Calculated degree of spin polarisation near the Fermi level, density of states near the Fermi level and maximum atomic spin moment of crystals of space group I4mm

The table below gives the degree of spin polarisation near the Fermi level, density of states near the Fermi level and maximum atomic spin moment of 8 crystals of space group I4mm. All values were calculated with PBEsol in FLEUR. All structures come from a preceding relaxation carried out with PBE.

| crystal | degree of spin polarisation (%) | DOS within 0.2 eV of the Fermi level (states/eV per atom) | max. spin moment of an atom (μB) |
|---|---|---|---|
| SmCuBiO4 | 88.95 | 0.9 | 5.0 |
| TbRhSi3 | 80.83 | 1.5 | 5.8 |
| Fe2Co2Au3 | 68.73 | 1.0 | 2.9 |
| CoNiCu | 64.64 | 0.9 | 1.7 |
| Fe2Co2Ni3 | 60.35 | 1.0 | 2.6 |
| MnFeNi | 40.76 | 1.4 | 2.2 |
| NiCuRh | 35.87 | 1.3 | 0.6 |
| GdCo2SiGe | 8.32 | 0.7 | 6.9 |

Knowing the maximum atomic spin moment of a crystal in this table tells little about its degree of spin polarisation near the Fermi level. Of the crystals in the table, SmCuBiO4 has the highest degree of spin polarisation near the Fermi level (88.95 %) and GdCo2SiGe the lowest (8.32 %).